## Crystals of 5 elements compared by band gap and effective electron mass

Here 13 crystals of 5 elements are set side by side by their band gap and effective electron mass. Every value was computed with TASK using GPAW. These calculations started from structures already relaxed with r2SCAN.

| crystal | band gap (eV) | electron mass (mₑ) |
|---|---|---|
| MgHfCdGeO6 (R3) | 4.70 | 0.395 |
| BaSrTaAlO6 (F-43m) | 4.67 | 0.937 |
| BaCaScTaO6 (F-43m) | 4.31 | 0.610 |
| ZrSi2Ge4SnO16 (Cm) | 3.65 | 0.393 |
| Mg2ZnCd2Se2S3 (Cm) | 3.22 | 0.263 |
| Mg3Zn2Cd5Se4S6 (P1) | 2.92 | 0.246 |
| AlAgSiTeSe3 (P1) | 2.86 | 0.766 |
| AlAgSiTe3Se (P1) | 2.28 | 0.606 |
| In2CdSnAs2P2 (Fmm2) | 1.02 | 0.070 |
| Cu4Hg2GeSnS8 (Amm2) | 0.51 | 0.121 |
| GaAuHg2Se3S (Cm) | 0.50 | 0.088 |
| In4Cu2AsPSe4 (C222) | 0.38 | 0.063 |
| CdCuAgSnSe4 (I-4) | 0.37 | 0.073 |

Broadly speaking, a larger band gap goes hand in hand with a larger effective electron mass in this table. The comparison between MgHfCdGeO6 and AlAgSiTeSe3 breaks the pattern. The band gap is 4.70 eV for MgHfCdGeO6 and 2.86 eV for AlAgSiTeSe3, but the effective electron mass of MgHfCdGeO6, 0.395 mₑ, is smaller than the 0.766 mₑ found for AlAgSiTeSe3. MgHfCdGeO6 and BaSrTaAlO6 are almost identical in band gap, at 4.70 eV and 4.67 eV, yet their effective electron mass differs clearly: 0.395 mₑ against 0.937 mₑ. The largest effective electron mass in the table belongs to BaSrTaAlO6, at 0.937 mₑ, while In4Cu2AsPSe4 sits at the other end with 0.063 mₑ.